The table lists formation energy and band gap for 6 crystals of space group F-43m that contain nitrogen, calculated at the PBEsol level with GPAW 26.7.0. Mean atomic masses derive from the chemical formulas, not from the calculations.

| crystal | mean atomic mass (u) | formation energy (eV/atom) | band gap (eV) |
|---|---|---|---|
| BaMgAgN | 71 | 0.41 | 0.00 |
| HfSn5N8 | 63 | -0.20 | 0.80 |
| CsRbW4N12 | 62 | 0.49 | 0.00 |
| ZrSn5N8 | 57 | -0.20 | 0.75 |
| TiSn5N8 | 54 | -0.15 | 1.09 |
| SiGe5N8 | 36 | -0.24 | 1.92 |

The formation energy is highest for CsRbW4N12, at 0.49 eV/atom, and lowest for SiGe5N8, at -0.24 eV/atom. A higher formation energy tends to go with a smaller band gap. One departure: TiSn5N8 exceeds ZrSn5N8 in formation energy (-0.15 eV/atom against -0.20 eV/atom), while its band gap of 1.09 eV is larger than the 0.75 eV of ZrSn5N8.